This memo collects calculated defect formation energy and density of states near the Fermi level for 8 hydrogen interstitials. The calculations were run with PBE in VASP 6.6.1.

```
crystal   crystal structure                                                                    defect  defect formation energy (eV)  DOS within 0.4 eV of the Fermi level (states/eV per atom)
Si2GeC                 P3m1                                          H interstitial, cell of 37 atoms                          0.37                                                        0.2
Ge                      R-3  H interstitial, +1% biaxial strain in the (0001) plane, cell of 33 atoms                          0.51                                                        0.2
NaAg2           cubic Laves                                          H interstitial, cell of 25 atoms                          0.53                                                        0.3
GaInSbP                 R3m                                          H interstitial, cell of 29 atoms                          0.59                                                        0.2
SrN2                 I4/mmm                                          H interstitial, cell of 25 atoms                          0.76                                                        0.5
NbMo2CN2               P3m1                                          H interstitial, cell of 25 atoms                          0.87                                                        0.3
Ta2VC3                P-3m1                                          H interstitial, cell of 25 atoms                          1.14                                                        0.4
HfTi2CN2             I4/mmm                                          H interstitial, cell of 31 atoms                          1.56                                                        0.4
```

The density of states near the Fermi level and the defect formation energy mostly move in the same direction. A crystal with a higher density of states near the Fermi level usually also has a higher defect formation energy. Compare the H interstitial in SrN2 and the H interstitial in Ta2VC3: the density of states near the Fermi level is higher for the H interstitial in SrN2 (0.5 states/eV per atom as opposed to 0.4 states/eV per atom), yet the defect formation energy of the H interstitial in SrN2 is lower, at 0.76 eV against 1.14 eV. Averaged over the 3 crystals that contain nitrogen, the defect formation energy is 1.06 eV, compared with 0.63 eV for the rest.

The defects are neutral, and their energies are given for atoms exchanged with the pure elements.